Computed mean nearest-neighbour distance, maximum zone-centre phonon frequency without LO shift and minimum optical phonon frequency for crystals that contain lanthanum

The table below lists the mean nearest-neighbour distance, maximum zone-centre phonon frequency without LO shift and minimum optical phonon frequency of 11 crystals that contain lanthanum, all calculated with PET-OMat-S in UPET.

```json
[
  {"crystal": "LaYSc8Ga2N12", "structure": "C2/m", "mean nearest-neighbour distance (Å)": 2.23, "max. phonon at Γ, no LO shift (cm⁻¹)": 715, "min. optical phonon at Γ (cm⁻¹)": -233.2},
  {"crystal": "LaAl2FeO6", "structure": "R32", "mean nearest-neighbour distance (Å)": 1.97, "max. phonon at Γ, no LO shift (cm⁻¹)": 737, "min. optical phonon at Γ (cm⁻¹)": -211.7},
  {"crystal": "KLaTaFeO6", "structure": "F-43m", "mean nearest-neighbour distance (Å)": 2.14, "max. phonon at Γ, no LO shift (cm⁻¹)": 833, "min. optical phonon at Γ (cm⁻¹)": -155.1},
  {"crystal": "LaTaP2Cl2", "structure": "R-3m", "mean nearest-neighbour distance (Å)": 2.61, "max. phonon at Γ, no LO shift (cm⁻¹)": 374, "min. optical phonon at Γ (cm⁻¹)": -131.1},
  {"crystal": "CaLa5", "structure": "C2/m", "mean nearest-neighbour distance (Å)": 3.70, "max. phonon at Γ, no LO shift (cm⁻¹)": 144, "min. optical phonon at Γ (cm⁻¹)": 28.6},
  {"crystal": "La2ZnCu2Sn", "structure": "Pc", "mean nearest-neighbour distance (Å)": 2.68, "max. phonon at Γ, no LO shift (cm⁻¹)": 213, "min. optical phonon at Γ (cm⁻¹)": 33.0},
  {"crystal": "LaPb2BiO6", "structure": "R-3", "mean nearest-neighbour distance (Å)": 2.27, "max. phonon at Γ, no LO shift (cm⁻¹)": 587, "min. optical phonon at Γ (cm⁻¹)": 50.4},
  {"crystal": "La2Ga4NiPd", "structure": "Amm2", "mean nearest-neighbour distance (Å)": 2.66, "max. phonon at Γ, no LO shift (cm⁻¹)": 232, "min. optical phonon at Γ (cm⁻¹)": 52.9},
  {"crystal": "La2Ga4FeNi", "structure": "Amm2", "mean nearest-neighbour distance (Å)": 2.65, "max. phonon at Γ, no LO shift (cm⁻¹)": 255, "min. optical phonon at Γ (cm⁻¹)": 59.9},
  {"crystal": "KLaAl8", "structure": "C2/m", "mean nearest-neighbour distance (Å)": 2.79, "max. phonon at Γ, no LO shift (cm⁻¹)": 365, "min. optical phonon at Γ (cm⁻¹)": 77.6},
  {"crystal": "LaAlSi", "structure": "I4_1md", "mean nearest-neighbour distance (Å)": 2.72, "max. phonon at Γ, no LO shift (cm⁻¹)": 408, "min. optical phonon at Γ (cm⁻¹)": 103.7}
]
```

On the whole, minimum optical phonon frequency and mean nearest-neighbour distance go together here: where the minimum optical phonon frequency is higher, the mean nearest-neighbour distance is usually larger too. Exceptions exist. Take La2Ga4FeNi: its minimum optical phonon frequency, 59.9 cm⁻¹, is higher than that of CaLa5, 28.6 cm⁻¹. Yet its mean nearest-neighbour distance, 2.65 Å, is smaller than that of CaLa5, 3.70 Å. The highest minimum optical phonon frequency in the table belongs to LaAlSi (103.7 cm⁻¹). The lowest minimum optical phonon frequency belongs to LaYSc8Ga2N12 (-233.2 cm⁻¹).

The table lists phonon frequencies. Those with a minus sign are imaginary, so a structure that has one is not stable in this form.